# Calculated volume per atom, density of states near the Fermi level and band gap for crystals that contain oxygen

I ran PBEsol calculations in Quantum ESPRESSO 7.5 for 8 crystals that contain oxygen, and the table gives the resulting volume per atom, density of states near the Fermi level and band gap. I took the mean atomic mass directly from the formula, as it did not come out of the calculations.

| crystal | mean atomic mass (u) | volume per atom (Å³) | DOS within 0.2 eV of the Fermi level (states/eV per atom) | band gap (eV) |
|---|---|---|---|---|
| LiCdO2 (R-3m) | 38 | 10.8 | 1.098 | 0.000 |
| AlSi2O6 (C222) | 20 | 15.1 | 0.692 | 0.000 |
| BaSrNb2O6 (P4/mmm) | 51 | 13.3 | 0.252 | 0.000 |
| CoHgPb2O4 (P4/mmm) | 92 | 16.2 | 0.500 | 0.000 |
| CdTiO3 (cubic perovskite) | 42 | 11.3 | 0.016 | 0.000 |
| Hf2CO (R-3m) | 96 | 11.9 | 0.265 | 0.000 |
| Cu4SeSO2 (P2) | 50 | 14.2 | 0.431 | 0.000 |
| InHgH2O2 (C2) | 58 | 13.0 | 0.168 | 0.000 |

The smallest volume per atom belonged to LiCdO2 (10.8 Å³) and the largest volume per atom to CoHgPb2O4 (16.2 Å³). I could not see any clear link between the volume per atom and the density of states near the Fermi level in these results. PBEsol usually gives band gaps below those found in measurements.